**Single layers that contain sulfur: computed electron affinity, band gap and ionisation energy**

Below are the electron affinity, band gap and ionisation energy of 6 single layers that contain sulfur. These were computed, not measured. We used PBEsol+SOC as run in VASP 6.6.1. The crystal structures had been relaxed with PBEsol before these calculations.

| crystal | electron affinity (eV) | band gap (eV) | ionisation energy (eV) |
|---|---|---|---|
| HfSnS4 | 6.2 | 0.22 | 6.469 |
| ZrSeS | 5.4 | 0.34 | 5.702 |
| HfSeS | 5.2 | 0.40 | 5.614 |
| SnSeS | 5.3 | 0.82 | 6.137 |
| WS2 | 3.8 | 1.66 | 5.497 |
| Al2SeS | 4.1 | 1.98 | 6.054 |

A larger band gap generally went with a smaller electron affinity. This was a tendency, not a strict rule. An exception appeared with SnSeS. Its band gap of 0.82 eV exceeded the 0.40 eV of HfSeS. Its electron affinity of 5.3 eV was nonetheless larger than that of HfSeS, which was 5.2 eV. Of all the crystals, HfSnS4 reached the largest electron affinity: 6.2 eV. WS2 had the smallest electron affinity: 3.8 eV.